# Calculated minimum direct gaps of crystals of space group Pnma

For 9 crystals of space group Pnma, the minimum direct gaps were calculated with PBE in ABINIT, and the results are collected in the following table. Prior to these calculations, the structures had been relaxed with PBEsol. The mean atomic mass given in the table is not a result of the calculations but follows directly from the formula.

\begin{tabular}{lrr}
\hline
crystal & mean atomic mass (u) & minimum direct gap (eV) \\
\hline
LiClO3 & 18.1 & 4.857 \\
CsPbBr3 & 116.0 & 2.954 \\
TiO2 & 26.6 & 3.364 \\
BaBr2 & 99.0 & 4.231 \\
ZnSiO3 & 28.3 & 3.893 \\
LiMgN & 15.1 & 2.377 \\
BaI2 & 130.4 & 3.239 \\
LiMgAs & 35.4 & 1.358 \\
SrZrO3 & 45.4 & 3.845 \\
\hline
\end{tabular}

The values of the minimum direct gap extend from 1.358 eV, obtained for LiMgAs, up to 4.857 eV, obtained for LiClO3. When the entries are compared, no systematic connection is found between the mean atomic mass and the minimum direct gap. Averaged over the 4 crystals that contain oxygen, the minimum direct gap amounts to 3.990 eV. For the rest of the table the corresponding mean is 2.832 eV.